### Computed density of states near the Fermi level and work function across films with (010) faces

Listed are 15 films with (010) faces together with their density of states near the Fermi level and work function. The numbers come from calculations with LDA, run in SIESTA. The crystal structures were relaxed beforehand with r2SCAN, a different method from the one used for the values here.

\begin{tabular}{lrrrr}
\hline
crystal & crystal structure & film & DOS within 0.2 eV of the Fermi level (states/eV per atom) & work function (eV) \\
\hline
TiAl4Co(010) & Amm2 & 5.9 Å & 0.88 & 4.159 \\
AlCuAg2(010) & Cm & 5.9 Å & 0.28 & 4.396 \\
HfTi2CN2(010) & Imm2 & 6.5 Å & 0.36 & 3.224 \\
VW3(010) & Cmmm & 8.9 Å & 0.79 & 4.716 \\
NiCuAgSn(010) & P2\_1/m & 8.6 Å & 0.47 & 4.742 \\
AlWO4(010) & P2\_1/c & 9.0 Å & 0.42 & 4.856 \\
Ni2SiGe(010) & Pmc2\_1 & 16.9 Å & 0.43 & 4.403 \\
IrRuO4(010) & Cmmm & 6.3 Å & 0.62 & 6.103 \\
TiNbB2(010) & Amm2 & 9.8 Å & 0.64 & 3.699 \\
Nb2CrCN2(010) & Imm2 & 8.6 Å & 0.58 & 3.691 \\
ZrHf2TiN4(010) & C2/m & 7.9 Å & 0.53 & 3.067 \\
NiSi(010) & Pmmn & 16.4 Å & 0.31 & 4.871 \\
HfWO4(010) & Cmmm & 13.9 Å & 0.66 & 3.677 \\
Zr3HfNbN5(010) & Imm2 & 6.8 Å & 0.36 & 2.565 \\
HfTiN2(010) & Pmmn & 4.4 Å & 0.46 & 2.459 \\
\hline
\end{tabular}

The largest work function in the table belongs to IrRuO4(010), at 6.103 eV. At the other end, HfTiN2(010) has the smallest work function, at 2.459 eV. There is no clear trend linking the density of states near the Fermi level to the work function in this set. A mean work function of 2.998 eV is found for the 5 crystals that contain hafnium, against 4.564 eV for the remaining ones.